For 6 crystals that contain sulfur, the table gives the density and volume per atom. These are calculated values, obtained with PBE+TS in VASP. Unlike the other columns, the mean atomic mass is taken from the formula rather than calculated.

| crystal | structure | density (g/cm³) | volume per atom (Å³) | mean atomic mass (u) |
|---|---|---|---|---|
| PtS2 | CdI2 type | 7.9 | 18.06 | 86.40 |
| TaS2 | P6_3/mmc | 7.3 | 18.47 | 81.69 |
| TaS2 | CdI2 type | 7.3 | 18.61 | 81.69 |
| ZnS | wurtzite | 4.0 | 20.01 | 48.72 |
| HfS2 | CdI2 type | 6.2 | 21.69 | 80.87 |
| HgS | zinc blende | 7.4 | 26.11 | 116.33 |

The density spans from 4.0 g/cm³ for ZnS to 7.9 g/cm³ for PtS2. There is a tendency for the density and the mean atomic mass to rise together, so a higher density usually comes with a higher mean atomic mass. Compare PtS2 and HgS. The density is higher for PtS2 (7.9 g/cm³ against 7.4 g/cm³), but the mean atomic mass of PtS2 is lower (86.40 u against 116.33 u), contrary to the trend. For HgS the atoms are heavier than for PtS2, but the volume per atom is larger as well, 26.11 Å³ against 18.06 Å³. This extra room is what makes HgS the less dense crystal.